For 12 crystals of space group Cm, the density, mean nearest-neighbour distance and formation energy were calculated with rVV10, using the unnamed plane-wave code, and are summarised in the table. Unlike the other values, the mean atomic mass was not calculated but taken from the formula.

| crystal | density (g/cm³) | mean nearest-neighbour distance (Å) | mean atomic mass (u) | formation energy (eV/atom) |
|---|---|---|---|---|
| W2Te3S | 8.7 | 2.604 | 130.42 | -0.17 |
| SnPbO2 | 7.8 | 2.205 | 89.48 | -1.27 |
| GeSnPb6Se8 | 6.8 | 2.767 | 129.14 | -0.34 |
| BiSb3Te2Se4 | 6.2 | 2.959 | 114.53 | -0.24 |
| WGeSe2S2 | 5.9 | 2.427 | 79.76 | -0.36 |
| Cd5Ge3O8 | 5.4 | 2.015 | 56.75 | -1.03 |
| GaIn5Se6 | 5.2 | 2.651 | 93.14 | -0.49 |
| MoSnSe2S2 | 5.1 | 2.502 | 72.79 | -0.42 |
| Ge4TeSe2S | 4.9 | 2.589 | 76.02 | -0.24 |
| TiTeS | 4.7 | 2.560 | 69.18 | -0.94 |
| Ga4Se3S | 4.6 | 2.457 | 68.48 | -0.60 |
| GaB2PN2 | 3.0 | 1.613 | 25.06 | -0.38 |

On the whole, the mean atomic mass is higher where the density is higher, although the tendency is not strict. An exception is seen for Cd5Ge3O8 and Ge4TeSe2S: Cd5Ge3O8 has the higher density of the two (5.4 g/cm³ against 4.9 g/cm³), yet its mean atomic mass is lower (56.75 u against 76.02 u). Since density equals mean atomic mass over volume per atom, the larger volume per atom of Ge4TeSe2S (25.662 Å³, compared with 17.313 Å³ for Cd5Ge3O8) makes it the less dense crystal, even though its atoms are heavier.